Below are 9 crystals that contain sulfur with their formation energy and mean nearest-neighbour distance. Each value was calculated in GPAW with r2SCAN+D3(BJ).

```
crystal           formation energy (eV/atom)  mean nearest-neighbour distance (Å)
HfTeS (C2/m)                           −1.42                               2.6512
In2SeS (P-6m2)                         −0.71                               2.5793
InS (P6_3/mmc)                         −0.77                               2.5178
Pt2TeSeS2 (P3m1)                        0.04                               2.5156
Re2TeSeS2 (P3m1)                       −0.20                               2.4539
Ti2WMoS8 (Pm)                          −1.22                               2.4108
ZnHgSeS (P3m1)                         −0.57                               2.4075
VS2 (CdI2 type)                        −1.08                               2.3405
Ti2CS2 (I4/mmm)                        −0.95                               2.2298
```

In this table, the mean nearest-neighbour distance says little about the formation energy. Among these crystals, the formation energy of Pt2TeSeS2 is highest, at 0.04 eV/atom. The formation energy of HfTeS is lowest, at −1.42 eV/atom.